Here we have calculated the mean nearest-neighbour distance, work function and surface energy for 14 films that contain silicon, using PBE as the method and Quantum ESPRESSO as the program, and collected the results in a table.

```
crystal        crystal structure    film  mean nearest-neighbour distance (Å)  work function (eV)  surface energy (J/m²)
Ni2SiGe(010)              Pmn2_1  10.7 Å                                2.331                4.64                    1.6
TiSi(010)                   Cmmm  10.5 Å                                2.633                3.65                    1.2
ZrHfSi4(010)                Amm2   5.5 Å                                2.536                4.48                    2.0
Fe3Si(110)                 Fm-3m   5.9 Å                                2.411                4.80                    2.2
PdSi(100)                   Pnma   5.6 Å                                2.419                4.91                    1.5
CaMnSi(100)               P4/nmm   7.9 Å                                2.546                3.30                    1.2
CoCuSiGe(010)             Pmn2_1   5.6 Å                                2.349                4.82                    1.4
LaAu2Si2(100)             I4/mmm   4.4 Å                                2.652                4.10                    1.0
PtSi(010)                   Pnma   5.5 Å                                2.395                4.81                    1.4
CdCo2Si(110)              P4/mmm   7.9 Å                                2.421                4.51                    1.5
Hf2SiPb(100)              Pmn2_1   5.9 Å                                2.769                4.21                    1.2
WSi2(0001)                P6_422  11.1 Å                                2.506                4.36                    1.9
Ru2SiGe(100)                P2_1   4.8 Å                                2.435                4.53                    1.7
LaIrSi3(100)                I4mm   4.3 Å                                2.543                4.11                    1.3
```

Reading down the column, we find that the mean nearest-neighbour distance is largest for Hf2SiPb(100), at 2.769 Å, and smallest for Ni2SiGe(010), at 2.331 Å. In most cases, the crystal with the larger mean nearest-neighbour distance of a pair is also the one whose work function is smaller, so one property tends to fall as the other rises. The comparison of PdSi(100) with Ni2SiGe(010) goes against the trend. Although PdSi(100) has the larger mean nearest-neighbour distance of the two, 2.419 Å rather than 2.331 Å, its work function is larger: 4.91 eV against 4.64 eV. Two crystals can be alike in one property and quite different in another. ZrHfSi4(010) and CaMnSi(100) have nearly the same mean nearest-neighbour distance, 2.536 Å and 2.546 Å, but their work function differs clearly, at 4.48 eV and 3.30 eV.